## Results for crystals of space group Cm that contain sulfur: volume per atom, density and formation energy

For 13 crystals of space group Cm that contain sulfur, we calculated the volume per atom, density and formation energy with PBE+D3(BJ), using VASP 6.6.1. The results are collected in the following table.

| crystal | volume per atom (Å³) | density (g/cm³) | formation energy (eV/atom) |
|---|---|---|---|
| TaV2AsS6 | 18.623 | 4.905 | -0.7976 |
| Sn4Te3S5 | 25.921 | 5.434 | -0.3264 |
| Sn4TeSe6S | 25.839 | 5.936 | -0.3380 |
| Sn2Te2SeS | 27.110 | 6.162 | -0.2428 |
| BiSb3Te4SeS | 29.697 | 6.686 | -0.2277 |
| ReWMoS6 | 17.061 | 7.120 | -0.7745 |
| NbW3SeS7 | 17.942 | 7.310 | -0.9512 |
| Bi4TeSe3S2 | 28.316 | 7.416 | -0.3563 |
| Bi4Te3S3 | 29.265 | 7.461 | -0.3216 |
| TaWS4 | 17.898 | 7.624 | -1.0514 |
| Hf2TaSe4S2 | 22.186 | 7.634 | -1.2453 |
| TaWSe2S2 | 19.325 | 8.404 | -0.8490 |
| Ta4Se7S | 21.186 | 8.548 | -0.8470 |

In most cases, the crystal with the larger volume per atom also has the higher formation energy. An exception: Hf2TaSe4S2 has a volume per atom of 22.186 Å³ and ReWMoS6 one of 17.061 Å³, so the volume per atom of Hf2TaSe4S2 is larger. Even so, the formation energy of Hf2TaSe4S2 (-1.2453 eV/atom) is lower than that of ReWMoS6 (-0.7745 eV/atom). If you take only the 6 crystals that contain tellurium, the mean volume per atom is 27.691 Å³, compared with 19.174 Å³ for the rest.

Whether all of these crystals can be made is not something these calculations answer. A few of them are known only on paper.